Longitudinal speed of sound, elastic constant C44, lattice parameter c and elastic constant C12 of crystals of space group R3 that contain selenium

Calculated longitudinal speed of sound, elastic constant C44, lattice parameter c and elastic constant C12 of 9 crystals of space group R3 that contain selenium are given below. Method: SevenNet-l3i5. Program: SevenNet.

| crystal | longitudinal speed of sound (km/s) | C44 (GPa) | c (Å) | C12 (GPa) |
|---|---|---|---|---|
| Mg6Se5S | 4.8 | 16.15 | 20.4446 | 37.23 |
| Hg6Se5S | 2.8 | 10.56 | 21.6263 | 38.00 |
| Cd6Se5S | 3.5 | 12.16 | 21.3774 | 39.93 |
| Sc2GaInSe6 | 3.3 | 9.27 | 18.6812 | 40.87 |
| Zn6Se5S | 4.3 | 18.80 | 19.8504 | 48.17 |
| Mg2GeSnSe6 | 3.9 | 11.06 | 18.3149 | 50.09 |
| ScAlGaInSe6 | 4.0 | 14.08 | 18.2357 | 52.11 |
| AlGaIn2Se6 | 3.7 | 6.75 | 18.3871 | 56.95 |
| Al2GaInSe6 | 3.7 | 7.88 | 17.9406 | 59.21 |

Lattice parameter c: maximum 21.6263 Å (Hg6Se5S), minimum 17.9406 Å (Al2GaInSe6). In most cases, the higher the elastic constant C12, the smaller the lattice parameter c. The tendency does not hold for Hg6Se5S and Mg6Se5S. Although the elastic constant C12 of Hg6Se5S (38.00 GPa) is higher than that of Mg6Se5S (37.23 GPa), its lattice parameter c (21.6263 Å) is larger than that of Mg6Se5S (20.4446 Å). With only one element changing down its group, the lattice parameter c grows at each step (Zn6Se5S 19.8504 Å, Cd6Se5S 21.3774 Å, Hg6Se5S 21.6263 Å).